## Crystals of space group P1 that contain selenium compared by lattice parameter a and lattice parameter b

Listed here are 12 crystals of space group P1 that contain selenium together with their lattice parameter a and lattice parameter b, each obtained from a PBE calculation in CP2K 2026.2.

| crystal | a (Å) | b (Å) |
|---|---|---|
| GeSnTeSe | 6.223 | 6.25 |
| ZrHfSe2S2 | 6.847 | 6.86 |
| Si3GeSeN4O | 4.937 | 5.57 |
| GeSnSb4Se8 | 5.955 | 7.02 |
| Si3GeP4SeO | 6.008 | 6.24 |
| HfSnSe2S2 | 6.205 | 6.60 |
| HfW3Se8 | 6.024 | 6.03 |
| Hf2Sn2TeSe2S5 | 7.550 | 7.46 |
| Zr3HfSe8 | 6.466 | 6.70 |
| Hf2Sn2SeS7 | 6.075 | 6.46 |
| HfSn3TeSe2S5 | 7.531 | 7.65 |
| SnPbTeSe | 6.428 | 6.43 |

- As a rule, though with exceptions, a crystal whose lattice parameter b is larger also has a larger lattice parameter a.
- Compare GeSnSb4Se8 with GeSnTeSe. The former has the larger lattice parameter b, 7.02 Å against 6.25 Å, but its lattice parameter a is smaller, 5.955 Å against 6.223 Å.
- Averaged over the 4 crystals that contain tellurium, the lattice parameter a is 6.933 Å, against 6.065 Å for the rest.